Below are 17 crystals with the wurtzite structure with their lattice parameter c, density, Young's modulus and elastic constant C13, as calculated using CP2K 2026.2 with PBE.

| crystal | c (Å) | density (g/cm³) | Young's modulus (GPa) | C13 (GPa) |
|---|---|---|---|---|
| InBi | 7.947 | 6.7 | 35.48 | 16.7 |
| InSb | 7.724 | 5.3 | 48.26 | 19.3 |
| GePb | 7.484 | 6.9 | 48.50 | 21.0 |
| InAs | 7.194 | 5.3 | 62.39 | 25.1 |
| SiSn | 7.071 | 4.3 | 92.78 | 19.5 |
| ZnSe | 6.668 | 5.0 | 68.60 | 31.4 |
| AlAs | 6.653 | 3.6 | 98.68 | 30.1 |
| SiGe | 6.531 | 3.8 | 133.91 | 23.4 |
| AlP | 6.387 | 2.3 | 118.04 | 39.4 |
| ZnS | 6.317 | 4.0 | 84.05 | 39.7 |
| WC | 5.974 | 12.9 | 186.55 | 221.0 |
| CdO | 5.832 | 6.2 | 51.55 | 74.0 |
| ZnO | 5.314 | 5.4 | 109.16 | 91.7 |
| BP | 5.308 | 2.9 | 367.91 | 21.0 |
| GaN | 5.265 | 5.8 | 256.76 | 81.5 |
| AlN | 5.016 | 3.2 | 302.61 | 92.3 |
| BN | 4.229 | 3.4 | 850.03 | 53.4 |

By and large, Young's modulus decreases as lattice parameter c increases across these crystals. Against the tendency, AlAs shows a larger lattice parameter c than CdO (6.653 Å vs. 5.832 Å), while its Young's modulus is higher (98.68 GPa vs. 51.55 GPa). At the top of the Young's modulus range sits BN with 850.03 GPa. At the bottom is InBi with 35.48 GPa. Young's modulus decreases at every step of the series AlN 302.61 GPa, AlP 118.04 GPa, AlAs 98.68 GPa, where a single element moves down its group.